The table below lists the Poisson's ratio, transverse speed of sound and bulk modulus of 11 crystals that contain indium. I calculated all values with MACE-MPA-0 in MACE.

| crystal | structure | Poisson's ratio | transverse speed of sound (km/s) | bulk modulus (GPa) |
|---|---|---|---|---|
| InBPN | Pmc2_1 | 0.3680 | 2.292 | 88.87 |
| GaIn2SbAs2 | P-3m1 | 0.3367 | 1.763 | 56.57 |
| GaIn3SbP3 | R3m | 0.3101 | 2.333 | 59.79 |
| InPd5 | P-62m | 0.3614 | 1.985 | 142.38 |
| VIn3O6 | R3 | 0.3324 | 3.041 | 160.42 |
| Na5InGe2 | P2_1/m | 0.2762 | 1.895 | 18.73 |
| Nb6AlIn | Pm-3 | 0.2756 | 2.849 | 121.97 |
| AlIn2Bi3 | P3m1 | 0.3499 | 1.305 | 33.51 |
| Al3Ga2InSb6 | Pm | 0.2916 | 2.226 | 48.94 |
| InSe | Pnnm | 0.2715 | 1.432 | 21.28 |
| LuAl2InO6 | R3 | 0.2599 | 3.574 | 155.14 |

As a tendency, the transverse speed of sound and the bulk modulus rise together in this table. The tendency does not hold for GaIn3SbP3 and InPd5. The transverse speed of sound of GaIn3SbP3 is 2.333 km/s and that of InPd5 is 1.985 km/s, but the bulk modulus of GaIn3SbP3, 59.79 GPa, is lower than the 142.38 GPa of InPd5. I find the highest transverse speed of sound for LuAl2InO6, 3.574 km/s, and the lowest for AlIn2Bi3, 1.305 km/s.